Crystals of space group P3m1: density and mean nearest-neighbour distance

The density and mean nearest-neighbour distance given here for 13 crystals of space group P3m1 are computed values. They come from PET-OMAD-S+D3(BJ) calculations carried out with UPET 0.3.1. Unlike the other columns, the mean atomic mass is not computed. It is fixed by the composition.

| crystal | mean atomic mass (u) | density (g/cm³) | mean nearest-neighbour distance (Å) |
|---|---|---|---|
| Si2GeC3 | 27 | 4.3 | 1.886 |
| Si2SnC3 | 35 | 4.9 | 1.909 |
| Si2PbC3 | 50 | 6.6 | 1.921 |
| CdSiSbN | 69 | 5.7 | 2.052 |
| AlIn5N6 | 57 | 6.6 | 2.074 |
| SiSeS | 46 | 4.2 | 2.349 |
| Ga2InP3 | 58 | 4.5 | 2.361 |
| Al3As2P | 44 | 3.4 | 2.390 |
| W4Se3S5 | 94 | 9.0 | 2.420 |
| WMo3Se5S3 | 80 | 7.5 | 2.444 |
| W4Se5S3 | 102 | 9.5 | 2.451 |
| Al2InAs3 | 66 | 4.6 | 2.459 |
| Cd4Hg2SeS5 | 91 | 6.1 | 2.512 |

Of all crystals listed, Cd4Hg2SeS5 has the largest mean nearest-neighbour distance (2.512 Å). Si2GeC3 has the smallest mean nearest-neighbour distance (1.886 Å). Crystals with a larger mean nearest-neighbour distance tend to have a higher mean atomic mass. The trend is not strict. An example against the trend is Al3As2P. Its mean nearest-neighbour distance of 2.390 Å exceeds the 2.052 Å of CdSiSbN. Its mean atomic mass of 44 u is nonetheless lower than that of CdSiSbN, which is 69 u. Another exception is found for Al2InAs3 and W4Se3S5. The mean nearest-neighbour distance of Al2InAs3 is larger, at 2.459 Å compared with 2.420 Å for W4Se3S5. Yet the mean atomic mass of Al2InAs3 is lower, at 66 u compared with 94 u. W4Se5S3 and Al2InAs3 are almost equal in mean nearest-neighbour distance. They are far apart in mean atomic mass: 102 u against 66 u. Their values of mean nearest-neighbour distance are 2.451 Å and 2.459 Å.